For 14 crystals of space group P4/mmm, densities of states near the Fermi level were calculated with LDA in SIESTA 5.4.2, and the table gives the results. The structures used here had been relaxed with PBE. The mean atomic mass is not a calculated result but follows from the formula.

```
crystal	mean atomic mass (u)	DOS within 0.2 eV of the Fermi level (states/eV per atom)
Co2IrRu	102.79	1.465
Ti2AlAg	57.65	1.113
MnFeNi6	57.87	0.806
Rb4Cd2CS2	71.42	0.650
Al2CoNi	42.90	0.641
Zn2AlNi3	55.64	0.496
Al2CoPt	76.99	0.485
Al5Pt	55.00	0.381
AlPt	111.03	0.360
ZrTaC2	74.05	0.287
ZnPt	130.23	0.224
Ca2AlAuO4	46.01	0.194
Ca2InAuO4	56.99	0.147
Ca2GaAuO4	51.36	0.143
```

The highest density of states near the Fermi level is that of Co2IrRu, at 1.465 states/eV per atom, and the lowest is that of Ca2GaAuO4, at 0.143 states/eV per atom. Knowing the density of states near the Fermi level of a crystal here says little about its mean atomic mass.